The table below lists the band gaps I have calculated so far for 13 crystals that contain silicon, using r2SCAN+D3(BJ) in GPAW. I did not relax the structures in this step. They come from an earlier relaxation with PBEsol. The mean atomic mass in the table is not a calculated result. It follows directly from the formula of each crystal.

| crystal | structure | band gap (eV) | mean atomic mass (u) |
|---|---|---|---|
| BaLaSi4 | P2/m | 0.00 | 65 |
| SiGe5C2 | P3m1 | 0.00 | 52 |
| Ba3Al3Si2GeH3 | R3 | 0.93 | 52 |
| SiC | zinc blende | 1.75 | 20 |
| SiGe4SnN8 | R3m | 2.00 | 39 |
| Ge2SiN4 | R3m | 2.46 | 33 |
| SiGe3O8 | Immm | 2.97 | 31 |
| Ge2SiN4 | I-42d | 3.18 | 33 |
| Zn2SiGeN4 | Pc | 3.22 | 36 |
| Si2GeSnO8 | P1 | 3.87 | 31 |
| Si2SnO6 | C2 | 4.07 | 30 |
| SiGeN2O | Cc | 4.48 | 29 |
| MgSiN2 | R-3m | 5.08 | 20 |

As far as I can see, the mean atomic mass tends to run against the band gap: where the band gap is larger, the mean atomic mass is usually lower. The trend fails for Zn2SiGeN4 and SiC. Zn2SiGeN4 leads in band gap, 3.22 eV to 1.75 eV, and yet its mean atomic mass of 36 u is higher than the 20 u of SiC.